# Work function and net spin moment per atom in films with (001) faces, computed values

This table holds the work function and net spin moment per atom of 9 films with (001) faces. The numbers come from LDA calculations run in SIESTA. Structure relaxation was a separate step. It used another method, PBEsol.

| crystal | crystal structure | film | work function (eV) | net moment per atom (μB) |
|---|---|---|---|---|
| CoRu(001) | Cmcm | 11.7 Å | 5.183 | 0.298 |
| KFeCl3(001) | Pnma | 14.2 Å | 4.236 | 0.800 |
| GaMo4S8(001) | F-43m | 4.8 Å | 4.890 | 0.000 |
| FeSi(001) | P2_13 | 8.8 Å | 4.607 | 0.254 |
| AlCoRu(001) | Cmcm | 10.6 Å | 4.883 | 0.567 |
| VO2(001) | rutile | 4.2 Å | 4.861 | 0.109 |
| MnSe2(001) | Pa-3 | 8.7 Å | 4.933 | 0.740 |
| CoRh(001) | P2/m | 18.9 Å | 5.184 | 0.931 |
| Fe2Si(001) | I4/mmm | 8.8 Å | 4.562 | 1.013 |

Fe2Si(001) has the largest net spin moment per atom in the table, with 1.013 μB. GaMo4S8(001) has the smallest net spin moment per atom, with 0.000 μB. In this table, net spin moment per atom and work function show no clear relation.